Computed formation energy, band gap and mean nearest-neighbour distance of crystals of three elements

Listed here are 10 crystals of three elements with their formation energy, band gap and mean nearest-neighbour distance. These are calculated values, obtained with LAK in VASP, not measurements.

| crystal | structure | formation energy (eV/atom) | band gap (eV) | mean nearest-neighbour distance (Å) |
|---|---|---|---|---|
| CaHF | half-Heusler | -2.502 | 5.24 | 2.3613 |
| Al3BN4 | P3m1 | -1.285 | 5.10 | 1.7651 |
| K4ICl3 | Pm-3m | -2.131 | 5.05 | 3.2498 |
| CaZrO3 | cubic perovskite | -3.463 | 4.00 | 2.2410 |
| Si2GeC3 | P3m1 | 0.122 | 1.79 | 1.8182 |
| Al2NiRu | P4/mmm | -0.735 | 0.00 | 2.5605 |
| TiVSi2 | Cmmm | -0.332 | 0.00 | 2.5281 |
| Ti2CuMo | Heusler | -0.086 | 0.00 | 2.7273 |
| ZrGa3Ir4 | Im-3m | -0.575 | 0.00 | 2.7111 |
| Ta2PC | P6_3/mmc | -0.765 | 0.00 | 2.3227 |

The band gap and the formation energy tend to run in opposite directions here. Where the band gap is larger, the formation energy is mostly lower. One exception is Si2GeC3. Its band gap is larger than that of Al2NiRu (1.79 eV against 0.00 eV), yet its formation energy is higher (0.122 eV/atom against -0.735 eV/atom). Another case that does not follow the tendency involves Al3BN4 and CaZrO3. With 5.10 eV, the band gap of Al3BN4 is larger than the 4.00 eV of CaZrO3, while the formation energy of Al3BN4 is higher, -1.285 eV/atom against -3.463 eV/atom.